The mean nearest-neighbour distance and formation energy of crystals that contain sulfur

We computed the mean nearest-neighbour distance and formation energy of 14 crystals that contain sulfur at the PBE+D3(BJ) level in VASP 6.6.1, and the table gathers the values. The mean atomic mass needs no calculation beyond the formula of each crystal.

| crystal | structure | mean nearest-neighbour distance (Å) | formation energy (eV/atom) | mean atomic mass (u) |
|---|---|---|---|---|
| Bi7AsS4 | P3m1 | 2.911 | -0.198 | 138.84 |
| Ge2Se3S | Cm | 2.323 | -0.227 | 69.04 |
| PdPtTe2S2 | Pm | 2.528 | -0.362 | 103.47 |
| PdS2 | Pbca | 2.164 | -0.373 | 56.85 |
| Ga8Te3Se3S2 | P3m1 | 2.480 | -0.459 | 77.60 |
| AlPS4 | P-42c | 2.099 | -0.658 | 31.03 |
| HfSnSe2S2 | P3m1 | 2.609 | -0.968 | 86.54 |
| Nb2SeS3 | R3m | 2.485 | -1.088 | 60.16 |
| TiTaMo2S8 | P3m1 | 2.420 | -1.095 | 56.43 |
| Ta3WS8 | Imm2 | 2.444 | -1.102 | 81.93 |
| Hf4Te3Se3S2 | P3m1 | 2.672 | -1.221 | 116.48 |
| Zr2SeS3 | R3m | 2.596 | -1.406 | 59.60 |
| Hf3TeSe2S3 | C2/m | 2.620 | -1.410 | 101.91 |
| ScBiS2O | P4/nmm | 2.413 | -1.672 | 66.81 |

Looking at the mean nearest-neighbour distance, the largest value belongs to Bi7AsS4 (2.911 Å) and the smallest to AlPS4 (2.099 Å). Broadly, where the mean nearest-neighbour distance is larger, the mean atomic mass is higher too. One departure concerns Zr2SeS3 and Ta3WS8. With 2.596 Å, Zr2SeS3 has a larger mean nearest-neighbour distance than Ta3WS8 with 2.444 Å, but its mean atomic mass is lower: 59.60 u compared with 81.93 u.